Listed below are 12 films with (11-20) faces. For each, the ionisation energy, electron affinity and band gap were obtained by calculation with LDA in SIESTA. All calculations use structures relaxed beforehand with r2SCAN.

```
crystal,crystal structure,film,ionisation energy (eV),electron affinity (eV),band gap (eV)
AlGaPN(11-20),P3m1,7.0 Å,5.373,4.2,1.18
GaAlAs2(11-20),R3m,8.0 Å,5.275,4.2,1.11
Al2PN(11-20),P3m1,5.2 Å,5.409,4.1,1.33
Si(11-20),R-3,"11.7 Å, H-capped",4.592,4.0,0.59
Ga2In3As3P2(11-20),R3m,8.2 Å,5.167,4.0,1.18
MgZnCd3Te5(11-20),R3m,6.8 Å,5.474,3.7,1.77
In2AsP(11-20),R3m,4.2 Å,5.415,3.7,1.72
YH2Cl(11-20),P6/mmm,3.8 Å,6.032,3.7,2.35
PbClF(11-20),P6_3/mmc,6.4 Å,6.261,3.2,3.11
Na2PdC2(11-20),P-3m1,8.9 Å,3.799,3.1,0.71
SiGe(11-20),wurtzite,"5.9 Å, H-capped",5.157,3.0,2.15
K2PtC2(11-20),P-3m1,10.2 Å,2.283,1.6,0.69
```

The largest band gap in the table belongs to PbClF(11-20), with 3.11 eV, and the smallest to Si(11-20), with 0.59 eV. Crystals with a larger band gap tend to have a higher ionisation energy as well. A counterexample is provided by SiGe(11-20) and AlGaPN(11-20). The band gap is 2.15 eV for SiGe(11-20) and 1.18 eV for AlGaPN(11-20), so that of SiGe(11-20) is larger. The ionisation energy is 5.157 eV for SiGe(11-20) and 5.373 eV for AlGaPN(11-20), so that of SiGe(11-20) is lower.